### Calculated density of states near the Fermi level and maximum shift of a host atom for point defects in crystals that contain rhodium

All values in this table were calculated with PBEsol, using VASP. It covers the density of states near the Fermi level and maximum shift of a host atom of 14 point defects in crystals that contain rhodium.

```
crystal,crystal structure,defect,DOS within 0.4 eV of the Fermi level (states/eV per atom),max. shift of a host atom (Å)
Cu6RhIr,P-6m2,"Cu vacancy (site 2 of 2), cell of 23 atoms",0.86,0.116
TiAl8Cu2Rh,P422,"Al vacancy, cell of 23 atoms",0.47,2.363
Ga2Rh5As,Pbam,"Rh-on-Ga antisite, cell of 32 atoms",0.73,0.114
Rh3Pb2Se2,R-3m,"Rh-on-Pb antisite (8-fold site), cell of 28 atoms",0.66,0.193
CuRh2Se4,spinel,"Rh vacancy, cell of 27 atoms",0.52,0.210
TiRh3,Cu3Au type,"Rh-on-Ti antisite, cell of 32 atoms",0.88,0.019
ThRh3,Cu3Au type,"Th interstitial, cell of 33 atoms",0.94,0.602
LiAl2Rh,I4/mmm,"Rh vacancy, +2% biaxial strain in the (001) plane, cell of 31 atoms",0.36,0.061
Li2GaRh,I-4m2,"Li vacancy (next to 4 Ga, 4 Li and 6 Rh), −3% biaxial strain in the (001) plane, cell of 31 atoms",0.32,0.172
Li4ZnRh2Pb,R3m,"Li vacancy (site 4 of 4), cell of 31 atoms",0.36,0.280
Cu6PtRh,P-6m2,"Rh-on-Cu antisite (site 1 of 2), cell of 24 atoms",0.71,0.056
Rh,fcc,"N interstitial, cell of 28 atoms",1.32,0.098
Al2CoRh,P4/mmm,"Al-on-Rh antisite, cell of 32 atoms",0.43,0.069
NiRhAs,P4/nmm,"As-on-Ni antisite, cell of 24 atoms",0.39,0.241
```

The N interstitial in Rh came out with the highest density of states near the Fermi level, 1.32 states/eV per atom. At the other end, the Li vacancy in Li2GaRh gave 0.32 states/eV per atom. Sorting the entries by maximum shift of a host atom did not bring any order into the density of states near the Fermi level.